**Results for sheets that contain selenium: minimum direct gap, ionisation energy and electron affinity**

Scope: 15 sheets that contain selenium. Quantities: minimum direct gap, ionisation energy and electron affinity. All were calculated with HSE06 in VASP 6.6.1. Geometry relaxation was done with a different method, PBE+D3(BJ), before these calculations.

```
crystal                              form  minimum direct gap (eV)  ionisation energy (eV)  electron affinity (eV)
P2Se3                            3 layers                    2.517                    5.79                   3.460
LiHf2CuSe5                   single layer                    1.159                    5.17                   4.015
Sb2Se3                           4 layers                    1.319                    5.36                   4.121
WSe2                             2 layers                    2.090                    5.37                   3.557
GeAsSe                       single layer                    2.801                    6.24                   3.466
Bi2Se3                           3 layers                    0.790                    5.81                   5.025
GaSe              turned 180°, Se over Se                    2.600                    6.11                   3.541
PtSe2                parallel, Se over Pt                    1.694                    5.66                   4.415
WMoSe4                       single layer                    2.077                    5.60                   3.519
MgSbSe3                          3 layers                    1.855                    6.42                   4.747
NbSe2Br2                     single layer                    2.023                    5.87                   3.865
MoSe2       turned 180°, Se over a hollow                    2.098                    5.49                   3.760
Bi2Se2S                          3 layers                    0.815                    5.84                   5.027
InSe                 parallel, Se over Se                    2.008                    6.18                   4.228
ZrHf3Se4S4                       2 layers                    1.375                    6.28                   5.010
```

Crystals with a larger minimum direct gap mostly have a smaller electron affinity. An exception: MgSbSe3 has a larger minimum direct gap than LiHf2CuSe5 (1.855 eV, 1.159 eV), but a larger electron affinity (4.747 eV, 4.015 eV). The minimum direct gap of GeAsSe is the largest in the set (2.801 eV). The minimum direct gap of Bi2Se3 is the smallest (0.790 eV).